Below are 10 crystals of space group I-4m2 that contain phosphorus with their longitudinal speed of sound, heat capacity at 300 K and isotopically pure lattice thermal conductivity at 300 K, all calculated with PBEsol using VASP.

```
crystal    longitudinal speed of sound (km/s)  isobaric heat capacity at 300 K (J/(K·mol of atoms))  lattice thermal conductivity at 300 K, single isotopes (W/(m K))
In3SbP2                                   4.2                                                 23.31                                                                12
In3AsP2                                   4.5                                                 23.09                                                                32
GaIn2AsP2                                 4.8                                                 22.91                                                                19
Ga3SbP2                                   5.2                                                 22.73                                                                21
GaIn2P3                                   5.1                                                 22.46                                                                38
AlIn2P3                                   5.4                                                 22.05                                                                30
In2BP3                                    5.5                                                 21.44                                                                12
Ga3P2N                                    6.3                                                 21.17                                                                29
Al2GaP3                                   7.1                                                 21.07                                                                40
B3PN2                                    13.6                                                 11.50                                                               217
```

Crystals with a higher longitudinal speed of sound mostly have a lower heat capacity at 300 K. The tendency does not hold for Ga3SbP2 against GaIn2P3. With a longitudinal speed of sound of 5.2 km/s against 5.1 km/s, Ga3SbP2 still has a heat capacity at 300 K of 22.73 J/(K·mol of atoms), which is higher than the 22.46 J/(K·mol of atoms) of GaIn2P3. At 13.6 km/s, the longitudinal speed of sound of B3PN2 is the highest. At 4.2 km/s, that of In3SbP2 is the lowest. Split the table: 6 crystals contain indium, with a mean longitudinal speed of sound of 4.9 km/s. The others average 8.1 km/s.